**Crystals that contain oxygen compared by mean nearest-neighbour distance, density and band gap**

Collected here are 11 crystals that contain oxygen together with their mean nearest-neighbour distance, density and band gap, as calculated in the unnamed code with r2SCAN.

| crystal | structure | mean nearest-neighbour distance (Å) | density (g/cm³) | band gap (eV) |
|---|---|---|---|---|
| Nb3VO8 | Cmmm | 1.9994 | 5.5 | 0.0 |
| Ba3O | P6_3/mcm | 2.7546 | 4.1 | 0.0 |
| MnCu3O4 | Fmmm | 1.9288 | 5.8 | 0.0 |
| NiPdO2 | R-3m | 1.9418 | 7.7 | 0.0 |
| Lu2NiO4 | I4/mmm | 1.9977 | 9.8 | 1.4 |
| HfWO5 | Pmn2_1 | 1.8833 | 7.4 | 1.4 |
| Ba2SrTi3O9 | P4mm | 2.0783 | 5.7 | 2.2 |
| LiTaO3 | P4/mbm | 2.0511 | 6.9 | 2.9 |
| Zr3SnO8 | I-42m | 2.0377 | 6.3 | 4.5 |
| BaSrHfSnO6 | F-43m | 2.2273 | 7.3 | 4.9 |
| BiPO4 | I4_1/amd | 1.6915 | 6.4 | 5.1 |

Sorting the crystals by density leaves their band gap without any recognisable pattern. For HfWO5 and BaSrHfSnO6, the densities nearly agree at 7.4 g/cm³ and 7.3 g/cm³, while the band gaps, 1.4 eV and 4.9 eV, are clearly apart.